## Minimum direct gap and electron affinity calculated for films that contain nitrogen

Calculations with HSE06 in VASP provided the minimum direct gap and electron affinity of the 16 films that contain nitrogen listed here. Before these calculations, all structures had been relaxed with r2SCAN.

```json
[
  {"crystal": "ZnGeN2(11-20)", "crystal structure": "R3m", "film": "9.6 Å", "minimum direct gap (eV)": 1.36, "electron affinity (eV)": 4.6},
  {"crystal": "Sn3N4(0001)", "crystal structure": "P6_3/m", "film": "3.4 Å", "minimum direct gap (eV)": 2.44, "electron affinity (eV)": 4.5},
  {"crystal": "InN(10-10)", "crystal structure": "wurtzite", "film": "6.1 Å", "minimum direct gap (eV)": 1.34, "electron affinity (eV)": 4.4},
  {"crystal": "AlIn2P2N(11-20)", "crystal structure": "P3m1", "film": "5.8 Å", "minimum direct gap (eV)": 1.63, "electron affinity (eV)": 4.2},
  {"crystal": "Mg2TaN3(010)", "crystal structure": "C2/m", "film": "9.2 Å", "minimum direct gap (eV)": 1.48, "electron affinity (eV)": 3.6},
  {"crystal": "ScInN2(110)", "crystal structure": "P4/mmm", "film": "4.6 Å", "minimum direct gap (eV)": 1.40, "electron affinity (eV)": 3.5},
  {"crystal": "ScAlIn2N4(010)", "crystal structure": "Cm", "film": "8.5 Å", "minimum direct gap (eV)": 2.19, "electron affinity (eV)": 3.3},
  {"crystal": "AlN(110)", "crystal structure": "rock salt", "film": "10.0 Å", "minimum direct gap (eV)": 2.33, "electron affinity (eV)": 3.1},
  {"crystal": "AlBN2(010)", "crystal structure": "Pmc2_1", "film": "10.1 Å", "minimum direct gap (eV)": 3.38, "electron affinity (eV)": 2.7},
  {"crystal": "Sc3AlN4(11-20)", "crystal structure": "R-3m", "film": "7.7 Å", "minimum direct gap (eV)": 1.33, "electron affinity (eV)": 2.6},
  {"crystal": "NbN(110)", "crystal structure": "I4_1md", "film": "6.1 Å", "minimum direct gap (eV)": 0.69, "electron affinity (eV)": 2.4},
  {"crystal": "LuScAlN3(010)", "crystal structure": "Imm2", "film": "9.0 Å", "minimum direct gap (eV)": 1.82, "electron affinity (eV)": 2.4},
  {"crystal": "Sc5InN6(100)", "crystal structure": "C2/m", "film": "6.8 Å", "minimum direct gap (eV)": 1.93, "electron affinity (eV)": 2.4},
  {"crystal": "YSc4N5(100)", "crystal structure": "I4/m", "film": "3.6 Å", "minimum direct gap (eV)": 1.90, "electron affinity (eV)": 2.2},
  {"crystal": "Sc5GaN6(010)", "crystal structure": "C2/m", "film": "9.4 Å", "minimum direct gap (eV)": 2.15, "electron affinity (eV)": 2.0},
  {"crystal": "Li5NCl2(11-20)", "crystal structure": "R-3m", "film": "3.6 Å", "minimum direct gap (eV)": 2.06, "electron affinity (eV)": 1.7}
]
```

In this set, Li5NCl2(11-20) has the smallest electron affinity, 1.7 eV, and ZnGeN2(11-20) the largest, 4.6 eV. A plot of the electron affinity against the minimum direct gap would show no clear trend for this set. With nearly equal minimum direct gap, 1.34 eV for InN(10-10) and 1.33 eV for Sc3AlN4(11-20), the two crystals still differ clearly in electron affinity, 4.4 eV compared with 2.6 eV.